Results for point defects in crystals that contain sulfur: maximum gap near the Fermi level, maximum atomic spin moment and distance to the site's neighbours

The maximum gap near the Fermi level, maximum atomic spin moment and distance to the site's neighbours given here for 13 point defects in crystals that contain sulfur were obtained by calculation, with PBEsol as the method and the unnamed code as the code.

| crystal | crystal structure | defect | max. gap near the Fermi level (eV) | max. spin moment of an atom (μB) | mean distance to neighbours (Å) |
|---|---|---|---|---|---|
| CuCSN | R3m | 6.25% Cd | 1.25 | 0.150 | 2.2607 |
| Li2S | antifluorite | Cd-doped, cell of 48 atoms | 2.82 | 0.170 | 2.6875 |
| FeAsS | P2_1/c | Se-doped, cell of 36 atoms | 0.64 | 0.174 | 2.3739 |
| Ga2S3 | Cc | As-doped, cell of 40 atoms | 1.53 | 0.194 | 2.4171 |
| MgS | rock salt | Sb-doped, cell of 54 atoms | 1.49 | 0.243 | 2.7622 |
| KLuS2 | C2/m | Bi-doped, −1.5% biaxial strain in the (10-10) plane, cell of 36 atoms | 0.89 | 0.281 | 3.0016 |
| PbSb2S3O3 | Cm | Ge-doped, cell of 27 atoms | 0.72 | 0.322 | 1.8570 |
| Mg2ZnCd2S5 | Imm2 | As-doped, cell of 30 atoms | 1.20 | 0.333 | 2.5778 |
| Lu4S5O | C2 | 5% As | 1.17 | 0.343 | 2.7955 |
| Na4SeSO8 | F222 | N-doped, cell of 28 atoms | 2.67 | 0.510 | 1.7296 |
| ZnS | P6_3mc | Ni-doped, cell of 36 atoms | 1.08 | 1.170 | 2.2315 |
| BaLa2MnS5 | I4/mcm | Lu-doped, cell of 36 atoms | 0.21 | 3.825 | 2.8761 |
| MgZnCd2S4 | P3m1 | Mn-doped, cell of 32 atoms | 1.23 | 4.020 | 2.4156 |

The largest distance to the site's neighbours in this set belongs to Bi-doped KLuS2 (3.0016 Å), and the smallest distance to the site's neighbours belongs to N-doped Na4SeSO8 (1.7296 Å). In this table, distance to the site's neighbours and maximum gap near the Fermi level show no clear relation to each other. A mean distance to the site's neighbours of 2.1274 Å is found for the 3 crystals that contain oxygen, and one of 2.5604 Å for the remaining crystals.